**Data for crystals of space group P6_3/mmc that contain rhenium: formation energy, band gap, mean nearest-neighbour distance and density**

The table lists the formation energy, band gap, mean nearest-neighbour distance and density of 6 crystals of space group P6_3/mmc that contain rhenium, calculated with PBE in GPAW 26.7.0.

```
crystal  formation energy (eV/atom)  band gap (eV)  mean nearest-neighbour distance (Å)  density (g/cm³)
CaReH9                       -0.209           3.24                               1.7651              4.3
SrReH9                       -0.255           3.68                               1.7778              4.7
BaReH9                       -0.277           3.83                               1.7937              4.8
ZrRe2                        -0.363           0.00                               2.7577             14.7
HfRe2                        -0.384           0.00                               2.7453             17.6
ReB2                         -0.430           0.00                               1.9606             12.6
```

Replacing one element by the next heavier member of its group raises the band gap each time (CaReH9 3.24 eV, SrReH9 3.68 eV, BaReH9 3.83 eV). Crystals with a higher formation energy tend to have a larger band gap. A deviation: CaReH9 has formation energy -0.209 eV/atom and band gap 3.24 eV, while BaReH9 has formation energy -0.277 eV/atom and band gap 3.83 eV. Although the formation energy of CaReH9 is higher, its band gap is smaller. Within the table, the 3 crystals that contain hydrogen show a mean band gap of 3.58 eV, compared with 0.00 eV for those that do not.

As a rule, PBE slightly overestimates volumes and so slightly underestimates densities.